Maximum shift of a host atom, outward shift of the neighbours and defect formation energy in point defects in crystals that contain palladium

Here are 10 point defects in crystals that contain palladium, each with its maximum shift of a host atom, outward shift of the neighbours and defect formation energy. None of these numbers is measured. They come from PBEsol calculations that I ran in the unnamed plane-wave code.

| crystal | crystal structure | defect | max. shift of a host atom (Å) | mean outward shift of neighbours (Å) | defect formation energy (eV) |
|---|---|---|---|---|---|
| LaGa3Pd2 | P6/mmm | La vacancy, cell of 35 atoms | 0.1 | -0.04 | 4.399 |
| Rb2AgPdF6 | I4/mmm | Rb vacancy, cell of 29 atoms | 0.1 | 0.07 | 3.749 |
| ThPd3 | P6_3/mmc | Pd vacancy (site 1 of 2), cell of 31 atoms | 0.1 | -0.02 | 1.981 |
| PdN2O6 | – | O vacancy (site 1 of 3), sheet, cell of 35 atoms | 0.2 | 0.03 | 0.937 |
| LuPd3 | Cu3Au type | Pd vacancy, cell of 31 atoms | 0.1 | -0.02 | 0.656 |
| PdTe2 | CdI2 type | Pd vacancy, cell of 26 atoms | 0.2 | 0.17 | 0.598 |
| CoNiPd | P3m1 | Pd vacancy, cell of 26 atoms | 0.1 | -0.03 | 1.422 |
| Pd | I4/mmm | Pd vacancy, +1% biaxial strain in the (001) plane, cell of 26 atoms | 0.0 | -0.04 | 1.511 |
| Pd5PtSi3 | Amm2 | Pt-on-Si antisite (next to 7 Pd and 2 Pt), cell of 36 atoms | 0.4 | 0.13 | 4.147 |
| Ni3Pd2PtSi3 | Amm2 | Pt-on-Si antisite (next to 6 Ni, 2 Pd and 1 Pt), cell of 36 atoms | 0.4 | 0.13 | 4.120 |

I see a general tendency for the maximum shift of a host atom to be larger when the outward shift of the neighbours is larger. It is a tendency, not a law. The rule does not hold for the Pd vacancy in PdTe2 compared with the Pt-on-Si antisite in Pd5PtSi3. Its outward shift of the neighbours is larger (0.17 Å versus 0.13 Å), but its maximum shift of a host atom is smaller (0.2 Å versus 0.4 Å). All defects here are neutral, and I give their energies for atoms exchanged with the pure elements.